## Worked example: lattice parameter a and bulk modulus of crystals of space group P3m1 that contain carbon

We start from 8 crystals of space group P3m1 that contain carbon. For each of them the table gives the lattice parameter a and bulk modulus, calculated at the PET-OMAD-S+D3(BJ) level with UPET 0.3.1.

```
crystal,a (Å),bulk modulus (GPa)
Si5GeC6,3.0864,214.26
Si5SnC6,3.1373,202.37
Si4SnC5,3.1517,199.36
Si5PbC6,3.1523,195.66
TiSiC2,3.1667,188.81
Si2SnC3,3.2183,184.95
Hf2Si3C5,3.2334,181.67
SiSnC2,3.2967,170.61
```

The lattice parameter a runs strictly against the bulk modulus here: every pair of crystals is ordered the other way by the two.